Distance to the site's neighbours and change in volume per atom for a set of point defects in crystals that contain aluminium

The distance to the site's neighbours and change in volume per atom of 14 point defects in crystals that contain aluminium are given in the table below. None of these values is measured: each was calculated with LDA in SIESTA.

| crystal | crystal structure | defect | mean distance to neighbours (Å) | change in volume (%) |
|---|---|---|---|---|
| Al3InO6 | R3 | 8.33% N | 2.000 | 1.167 |
| Sc3Al2N5 | Immm | 20% C | 2.165 | 2.523 |
| Zr2AlN | P6_3/mmc | 25% O | 2.275 | −0.453 |
| Al2PN | R3m | 25% S | 2.306 | −1.251 |
| Al5GaAs2P4 | P3m1 | 20% Zn | 2.410 | −0.923 |
| Al3SbAsP | P3m1 | 3.7% Si | 2.475 | −0.396 |
| AlNi2As | Pmn2_1 | 12.5% Zn, −0.8% biaxial strain in the (001) plane | 2.531 | −0.296 |
| Al2GaInSb2As2 | Pm | 12.5% S, +1.2% biaxial strain in the (001) plane | 2.571 | −0.979 |
| GaAlSb2 | R3m | 25% Zn | 2.601 | −0.617 |
| InAlSb2 | P3m1 | 11.1% Zn | 2.609 | −1.449 |
| AlIn2SbAs2 | P3m1 | Mg-doped, cell of 24 atoms | 2.698 | 0.821 |
| Al3NiRu2 | Cmmm | 12.5% Au, +0.75% biaxial strain in the (001) plane | 2.755 | 0.145 |
| Ti4AlRu5 | P4/mmm | 25% Hf | 2.862 | 3.269 |
| ZrAl3 | I4/mmm | 8.33% Zn | 2.878 | −0.708 |

I could not find a clear connection between the distance to the site's neighbours and the change in volume per atom in these results. Of the crystals in the table, Ti4AlRu5 with 25% Hf has the largest change in volume per atom (3.269 %) and InAlSb2 with 11.1% Zn has the smallest change in volume per atom (−1.449 %). With nearly equal distance to the site's neighbours, 2.862 Å for Ti4AlRu5 with 25% Hf and 2.878 Å for ZrAl3 with 8.33% Zn, the two crystals still have a clearly different change in volume per atom, 3.269 % and −0.708 %.